**Computed density of states near the Fermi level and work function for films that contain silicon**

For 17 films that contain silicon, the density of states near the Fermi level and work function given below were calculated with WC in SIESTA. All structures were first relaxed with PBEsol and then used for these calculations.

```
crystal             crystal structure                     film  DOS within 0.2 eV of the Fermi level (states/eV per atom)  work function (eV)
TiRu2Si(110)                        –  15 Å, Si at the surface                                                       0.30                4.21
BaCaSi4(110)                   C222_1                   13.0 Å                                                       0.34                2.42
Ti7Ru14Si5Pb2(110)                  –  15 Å, Pb at the surface                                                       0.47                3.94
NiPtSi2(110)                     P4mm                    9.2 Å                                                       0.23                4.81
NiSi(001)                       P2_13                   11.2 Å                                                       0.35                4.67
ZrCuSi2(100)                   P4/nmm                    3.7 Å                                                       0.66                4.54
WMoSi4(110)                      Cmme                    5.9 Å                                                       0.45                4.79
TaNiSi(110)              half-Heusler                    9.9 Å                                                       0.38                4.53
LaMnRuSi2(100)                  I-4m2                    4.1 Å                                                       0.88                3.33
ZrCuSiAs(100)                  P4/nmm                    3.6 Å                                                       0.66                4.68
YAlSi(110)                       Cmcm                   14.8 Å                                                       0.46                3.73
HfNi2Si2(100)                  I4/mmm                    5.6 Å                                                       0.74                4.48
ZrPtSi2(100)                   Pmn2_1                    4.1 Å                                                       0.46                4.32
SrPtSi(001)                     P2_13                   12.9 Å                                                       0.43                2.99
Fe3Si(110)                      Fm-3m                    7.8 Å                                                       0.86                4.65
MnSi(001)                       P2_13                    8.9 Å                                                       0.54                4.18
PdSi(100)                        Pnma                   11.1 Å                                                       0.36                4.80
```

Among these crystals, the density of states near the Fermi level is highest for LaMnRuSi2(100) (0.88 states/eV per atom) and lowest for NiPtSi2(110) (0.23 states/eV per atom). The density of states near the Fermi level and the work function show no clear relation in this table.